### Overview of tantalum-doped crystals with calculated substitution energy, change in volume per atom and distance to the site's neighbours

We calculate the substitution energy, change in volume per atom and distance to the site's neighbours of 12 tantalum-doped crystals with PET-OMAD-S, using UPET 0.3.1, and collect the values in the table below.

| crystal | crystal structure | defect | substitution energy (eV) | change in volume (%) | mean distance to neighbours (Å) |
|---|---|---|---|---|---|
| Zr4HfN4 | I4/m | Ta-doped, cell of 36 atoms | 0.9 | -0.7 | 2.22 |
| ZrNbF6 | Fm-3m | Ta-doped, cell of 32 atoms | 3.7 | -1.0 | 2.02 |
| NbMoN2 | P-6m2 | Ta-doped, cell of 32 atoms | 0.0 | 0.0 | 2.19 |
| Hf2GeSnO8 | Immm | Ta-doped, cell of 36 atoms | 1.7 | -0.6 | 2.00 |
| ZrTi2 | P-6m2 | Ta-doped, cell of 36 atoms | 0.1 | -0.6 | 2.89 |
| Ti3WC4 | R-3m | Ta-doped, cell of 32 atoms | 0.1 | 0.7 | 2.17 |
| TiSi2 | Cmcm | Ta-doped, cell of 30 atoms | 0.7 | 0.5 | 2.67 |
| ReW2O9 | Cmmm | Ta-doped, cell of 24 atoms | -1.7 | 1.2 | 1.96 |
| NbO | Pm-3m | Ta-doped, cell of 24 atoms | 0.0 | 0.0 | 2.08 |
| LuH2 | fluorite | Ta-doped, cell of 24 atoms | 1.4 | -6.4 | 1.97 |
| Sc2C | CdI2 type | Ta-doped, cell of 27 atoms | -0.2 | -2.2 | 2.09 |
| TiNbCN | P4/mmm | Ta-doped, cell of 32 atoms | -0.2 | -0.1 | 2.16 |

Sorting by change in volume per atom leaves the distance to the site's neighbours without a recognizable pattern. The 4 crystals that contain titanium have a mean distance to the site's neighbours of 2.47 Å, the others a mean of 2.07 Å.

Each defect is neutral, and its energy is given for exchange of atoms with the pure elements.